# Worked example: bulk modulus, formation energy and effective hole mass of crystals that contain cadmium

The table below lists the bulk modulus, formation energy and effective hole mass of 11 crystals that contain cadmium, all calculated with PBE in GPAW.

```
crystal	bulk modulus (GPa)	formation energy (eV/atom)	hole mass (mₑ)
CdMoSnO6 (P312)	99	-1.559	1.2
Mg2ZnCdO4 (P3m1)	109	-1.886	1.1
ZnAl4CdO8 (F-43m)	181	-2.471	0.9
MgZn2CdO4 (Pm)	111	-1.594	0.5
CdS (wurtzite)	54	-0.662	0.3
CdPb2As2 (Cmc2_1)	36	-0.032	0.3
Ga2CdTe4 (I-4)	26	-0.389	0.2
Zn3CdTe4 (P3m1)	41	-0.447	0.2
MgZnCd2Te4 (Cm)	36	-0.555	0.2
CdTe (wurtzite)	36	-0.460	0.2
Zn2Cd2Te3Se (Pmm2)	40	-0.495	0.1
```

- The bulk modulus is highest for ZnAl4CdO8 (181 GPa) and lowest for Ga2CdTe4 (26 GPa).
- As a general tendency, where the formation energy is higher, the bulk modulus is lower.
- This does not hold for every pair. Although the formation energy of Zn3CdTe4 (-0.447 eV/atom) is higher than that of MgZnCd2Te4 (-0.555 eV/atom), the bulk modulus of Zn3CdTe4 is higher: 41 GPa against 36 GPa.